This table gives the estimated Vickers hardness, volume per atom and elastic constant C13 for 11 crystals of space group P-42m. The values come from calculations with PET-OMAD-S, done in UPET 0.3.1. These calculations do not show whether all of these crystals can be made. Some exist only on paper.

| crystal | estimated Vickers hardness (GPa) | volume per atom (Å³) | C13 (GPa) |
|---|---|---|---|
| AlGaIn2Sb4 | 4 | 31.6 | 33.98 |
| In4SbAs2P | 4 | 29.0 | 41.70 |
| AlGaIn2As4 | 4 | 25.4 | 46.07 |
| Al6GaBSb8 | 4 | 27.5 | 41.35 |
| In4AsPN2 | 6 | 20.6 | 63.07 |
| Ga4SbAs2P | 6 | 23.4 | 45.47 |
| Al6GaBAs8 | 6 | 21.6 | 51.29 |
| Si14GeSn | 7 | 20.9 | 60.22 |
| Al6GaBP8 | 7 | 19.1 | 64.52 |
| Al6GaBN8 | 19 | 9.9 | 162.49 |
| B4AsPN2 | 24 | 9.1 | 131.42 |

Most crystals with a higher elastic constant C13 have a smaller volume per atom. The rule is not strict. In4SbAs2P does not fit the pattern when set beside Al6GaBSb8. Its elastic constant C13 is higher (41.70 GPa against 41.35 GPa). Its volume per atom is larger (29.0 Å³ against 27.5 Å³). The 3 crystals that contain nitrogen have a mean volume per atom of 13.2 Å³. For the others, the mean is 24.8 Å³.